Maximum gap near the Fermi level, change in volume per atom and distance to the site's neighbours of point defects in crystals that contain indium

VASP 6.6.1 calculations at the rev-vdW-DF2 level gave the maximum gap near the Fermi level, change in volume per atom and distance to the site's neighbours of the 8 point defects in crystals that contain indium listed here.

```
crystal     crystal structure                      defect  max. gap near the Fermi level (eV)  change in volume (%)  mean distance to neighbours (Å)
GaIn3Se2S2                 Pm                      25% Br                                0.45                  1.30                             2.87
MgIn2Se4                 R-3m  Ga-doped, cell of 28 atoms                                0.26                  0.49                             2.71
Ga3InSe3S                P3m1  Si-doped, cell of 32 atoms                                0.23                  0.33                             2.33
NbInTl4S6                  Cm                     16.7% P                                0.35                 -0.89                             2.41
Ga2In2Se3S               P3m1  Mn-doped, cell of 32 atoms                                0.24                 -1.41                             2.43
Ga2In2Te3S               P3m1  Cd-doped, cell of 32 atoms                                0.27                 -1.52                             2.81
InSe                      R3m  Ni-doped, cell of 28 atoms                                0.34                 -5.47                             2.62
InBr                     Cmcm                     12.5% S                                0.37                 -6.69                             2.87
```

Distance to the site's neighbours and maximum gap near the Fermi level mostly rise together here. Ga-doped MgIn2Se4 runs against this: its distance to the site's neighbours is larger than that of NbInTl4S6 with 16.7% P (2.71 Å against 2.41 Å), but its maximum gap near the Fermi level is smaller (0.26 eV against 0.35 eV).